Ran 15 crystals of three elements in Quantum ESPRESSO with WC. The table lists the resulting density and volume per atom. Mean atomic mass was taken from the chemical formula. No calculation involved.

```
crystal               density (g/cm³)  volume per atom (Å³)  mean atomic mass (u)
Al3Co4Ge (Pmmm)                  7.10                 11.38                    49
ZrTiO4 (P-4m2)                   5.38                 10.44                    34
HfTaC2 (P4/mmm)                 13.73                 11.60                    96
PbSb2O6 (P-31m)                  6.81                 14.81                    61
InAlN2 (P3m1)                    5.46                 12.91                    42
LiMgP (half-Heusler)             1.91                 17.98                    21
Ta3SiGe4 (P-43m)                 7.53                 23.76                   108
ZrTiC2 (P4/mmm)                  5.90                 11.48                    41
ZrSiO4 (I4_1/amd)                4.65                 10.92                    31
KAgBr2 (P4/mmm)                  4.57                 27.87                    77
Pb3BiN (Pm-3m)                  11.00                 25.49                   169
NbAlO4 (P-4m2)                   5.23                  9.74                    31
ScBN2 (P3m1)                     3.47                 10.01                    21
ZrTeO (half-Heusler)             6.19                 21.00                    78
NbMoSi4 (P4/mmm)                 5.96                 13.99                    50
```

Largest value of volume per atom is for KAgBr2 (27.87 Å³). Smallest is for NbAlO4 (9.74 Å³). Crystals with a higher mean atomic mass mostly have a larger volume per atom too. Not without exceptions. One case that does not fit: Al3Co4Ge against LiMgP. The mean atomic mass of Al3Co4Ge is higher (49 u against 21 u). Its volume per atom is smaller (11.38 Å³ against 17.98 Å³).